The table below lists the calculated maximum gap near the Fermi level and outward shift of the neighbours of 10 point defects in crystals that contain hydrogen. All values were obtained with r2SCAN in the unnamed plane-wave code.

\begin{tabular}{lrrrr}
\hline
crystal & crystal structure & defect & max. gap near the Fermi level (eV) & mean outward shift of neighbours (Å) \\
\hline
MnNiHO3 & Cmc2\_1 & Mn vacancy, cell of 23 atoms & 0.60 & 0.14 \\
RbGaSbH & P3m1 & Ga-on-Sb antisite, cell of 36 atoms & 0.61 & -0.10 \\
MnHO2 & P2\_1/c & O vacancy (3-fold site), cell of 31 atoms & 0.89 & 0.57 \\
LuHS & P4/nmm & S vacancy, cell of 23 atoms & 1.05 & -0.01 \\
LiH & rock salt & H vacancy, cell of 53 atoms & 2.00 & 0.05 \\
MgAl2H8 & – & Al vacancy, sheet, cell of 43 atoms & 2.50 & -0.49 \\
CsCaH3 & R-3m & H vacancy, −1\% biaxial strain in the (111) plane, cell of 44 atoms & 2.51 & 0.01 \\
LiH3C3N3ClO3 & R3m & H vacancy, cell of 27 atoms & 3.11 & -0.46 \\
LiHO & – & Li vacancy, sheet, cell of 23 atoms & 4.40 & 0.18 \\
Al5HO8 & P6\_3mc & O vacancy (site 4 of 4), cell of 27 atoms & 4.42 & -0.06 \\
\hline
\end{tabular}

In this table, the outward shift of the neighbours and the maximum gap near the Fermi level show no clear relation to each other. At the upper end of the outward shift of the neighbours column stands the O vacancy in MnHO2 with 0.57 Å. At the lower end stands the Al vacancy in MgAl2H8 with -0.49 Å.